**Net spin moments per atom of crystals of four elements**

Here we list net spin moments per atom for 17 crystals of four elements. The calculations used PBE and were run in SIESTA 5.4.2. The column for mean atomic mass is taken from the formula. No calculation was needed for it.

```json
[
  {"crystal": "Ca4Sc2Mn2O11", "structure": "P4/mmm", "mean atomic mass (u)": 28.22, "net moment per atom (μB)": 0.316},
  {"crystal": "SrCaIrO4", "structure": "I4mm", "mean atomic mass (u)": 54.84, "net moment per atom (μB)": 0.086},
  {"crystal": "HfTi2VO8", "structure": "Pmmm", "mean atomic mass (u)": 37.76, "net moment per atom (μB)": 0.083},
  {"crystal": "RbYMn2O6", "structure": "P-6m2", "mean atomic mass (u)": 38.02, "net moment per atom (μB)": 0.590},
  {"crystal": "Fe2Co3NiO8", "structure": "R-3m", "mean atomic mass (u)": 33.94, "net moment per atom (μB)": 0.758},
  {"crystal": "FeNiPdPt", "structure": "Pmm2", "mean atomic mass (u)": 104.01, "net moment per atom (μB)": 1.149},
  {"crystal": "Rb2CrAgF6", "structure": "Fm-3m", "mean atomic mass (u)": 44.48, "net moment per atom (μB)": 0.300},
  {"crystal": "Mn3Co4WP4", "structure": "Pm", "mean atomic mass (u)": 59.02, "net moment per atom (μB)": 0.855},
  {"crystal": "CrCoIrPb", "structure": "F-43m", "mean atomic mass (u)": 127.59, "net moment per atom (μB)": 1.023},
  {"crystal": "Mn2In8CuAu", "structure": "P422", "mean atomic mass (u)": 107.41, "net moment per atom (μB)": 0.021},
  {"crystal": "Y2TiMnO6", "structure": "P2_1/m", "mean atomic mass (u)": 37.66, "net moment per atom (μB)": 0.493},
  {"crystal": "ZrCo2WO8", "structure": "Amm2", "mean atomic mass (u)": 43.41, "net moment per atom (μB)": 0.661},
  {"crystal": "HfAlFe2Sb", "structure": "I4mm", "mean atomic mass (u)": 87.78, "net moment per atom (μB)": 0.000},
  {"crystal": "K2ReCl2F4", "structure": "P4/mmm", "mean atomic mass (u)": 45.70, "net moment per atom (μB)": 0.350},
  {"crystal": "NaVCuO4", "structure": "Cmcm", "mean atomic mass (u)": 28.78, "net moment per atom (μB)": 0.000},
  {"crystal": "LaVSO2", "structure": "P4/mmm", "mean atomic mass (u)": 50.78, "net moment per atom (μB)": 0.346},
  {"crystal": "BaCaMn2O6", "structure": "P4/mmm", "mean atomic mass (u)": 38.33, "net moment per atom (μB)": 0.600}
]
```

The mean atomic mass does not follow the net spin moment per atom in any clear way in these data. The 4 crystals that contain cobalt have a mean net spin moment per atom of 0.824 μB. The others have a mean of 0.333 μB.